**Computed density, minimum direct gap and shear modulus, crystals that contain bismuth**

We calculate the density, minimum direct gap and shear modulus of 6 crystals that contain bismuth with AM05, using SIESTA, and collect the results in the table below. We take the mean atomic mass from the formula, not from the calculations.

| crystal | density (g/cm³) | minimum direct gap (eV) | shear modulus (GPa) | mean atomic mass (u) |
|---|---|---|---|---|
| LiBiCl6 (R-3) | 3.6 | 0.2 | 6.8 | 53.58 |
| LiBiF6 (R-3) | 5.2 | 2.2 | 19.8 | 41.24 |
| BBiO4 (I-4) | 5.7 | 1.1 | 12.6 | 47.30 |
| BaMg2Bi2 (P-3m1) | 5.9 | 0.6 | 22.4 | 120.78 |
| TlBiTeSe (C2/m) | 8.0 | 0.3 | 19.9 | 154.98 |
| Bi2SeO2 (I4/mmm) | 9.3 | 1.3 | 35.5 | 105.79 |

Of all crystals in the table, Bi2SeO2 has the highest shear modulus (35.5 GPa) and LiBiCl6 the lowest (6.8 GPa). Most crystals that have a higher shear modulus also show a higher density.

Compare LiBiF6 with BBiO4: LiBiF6 has the higher shear modulus, 19.8 GPa against 12.6 GPa, while its density of 5.2 g/cm³ is lower than the 5.7 g/cm³ of BBiO4. The shear modulus of LiBiF6 (19.8 GPa) is close to that of TlBiTeSe (19.9 GPa), while their densities differ clearly: 5.2 g/cm³ against 8.0 g/cm³.